**Comparing crystals of three elements by density, volume per atom and density of states near the Fermi level**

Here the calculated density, volume per atom and density of states near the Fermi level are shown for 10 crystals of three elements. The values come from LDA+SOC calculations carried out in VASP 6.6.1. The mean atomic mass in the table is not a result of the calculations. It follows directly from the chemical formula.

\begin{tabular}{lrrrr}
\hline
crystal & density (g/cm³) & volume per atom (Å³) & mean atomic mass (u) & DOS within 0.2 eV of the Fermi level (states/eV per atom) \\
\hline
BaScO3 (cubic perovskite) & 5.52 & 13.860 & 46.06 & 1.1 \\
Ge2Sb2Te5 (P-3m1) & 6.62 & 28.605 & 114.09 & 0.1 \\
BaNbO3 (cubic perovskite) & 6.99 & 13.226 & 55.65 & 0.2 \\
VMoC2 (P-3m1) & 7.42 & 9.562 & 42.73 & 0.7 \\
ScInCu2 (Heusler) & 7.82 & 15.221 & 71.72 & 0.3 \\
BaTaO3 (cubic perovskite) & 9.17 & 13.270 & 73.26 & 0.2 \\
TaVC2 (P-3m1) & 10.38 & 10.230 & 63.98 & 0.6 \\
VWC2 (P-3m1) & 11.12 & 9.660 & 64.70 & 0.7 \\
HfInCu2 (Heusler) & 11.46 & 15.228 & 105.10 & 0.3 \\
TiTa2W (Heusler) & 15.13 & 16.284 & 148.40 & 1.4 \\
\hline
\end{tabular}

In this table, a higher mean atomic mass mostly goes along with a larger volume per atom. This does not hold for VWC2 and BaScO3. Although VWC2 has the higher mean atomic mass of the two (64.70 u against 46.06 u), its volume per atom is smaller, at 9.660 Å³ against 13.860 Å³. The two ends of the volume per atom column are Ge2Sb2Te5, whose value of 28.605 Å³ is the largest, and VMoC2, whose value of 9.562 Å³ is the smallest. Among the crystals, 3 contain vanadium. Their mean volume per atom is 9.817 Å³, compared with 16.528 Å³ for the remaining ones.